Calculated density of states near the Fermi level and work function for films with (001) faces

The table lists the density of states near the Fermi level and work function of 16 films with (001) faces, calculated with LDA in VASP. All crystal structures had been relaxed with another method, PBEsol, before these runs.

| crystal | crystal structure | film | DOS within 0.2 eV of the Fermi level (states/eV per atom) | work function (eV) |
|---|---|---|---|---|
| WO2(001) | rutile | 5.3 Å | 0.17 | 4.1 |
| NbPSe(001) | Immm | 18.6 Å | 0.53 | 5.2 |
| Ni2Rh3(001) | – | 9 Å, Ni at the surface | 1.72 | 5.1 |
| AlIn2Fe4(001) | – | 10 Å, In at the surface | 0.95 | 4.3 |
| NiGe(001) | Pnma | 8.6 Å | 0.49 | 4.8 |
| Al2Cu(001) | P2/m | 13.1 Å | 0.37 | 4.4 |
| Zr2N(001) | rutile | 4.9 Å | 0.98 | 3.6 |
| Mo(001) | – | 11 Å, Mo at the surface | 0.96 | 4.3 |
| V(001) | bcc | 5.9 Å | 1.80 | 4.0 |
| TaW2Si2Ge(001) | – | 12 Å, Ta at the surface | 0.48 | 3.9 |
| Ag(001) | fcc | 10.1 Å | 0.26 | 4.7 |
| PdSi(001) | Pnma | 9.1 Å | 0.46 | 4.9 |
| Ni3IrSi4(001) | – | 9 Å, Ir at the surface | 0.43 | 5.1 |
| NbPS(001) | Immm | 17.8 Å | 0.44 | 5.3 |
| PdF2(001) | rutile | 8.7 Å | 0.83 | 5.9 |
| Fe4Co(001) | I4/mmm | 14.1 Å | 1.19 | 4.3 |

The work function ranges from 3.6 eV for Zr2N(001) to 5.9 eV for PdF2(001). Across these crystals, work function and density of states near the Fermi level do not follow each other in any clear way.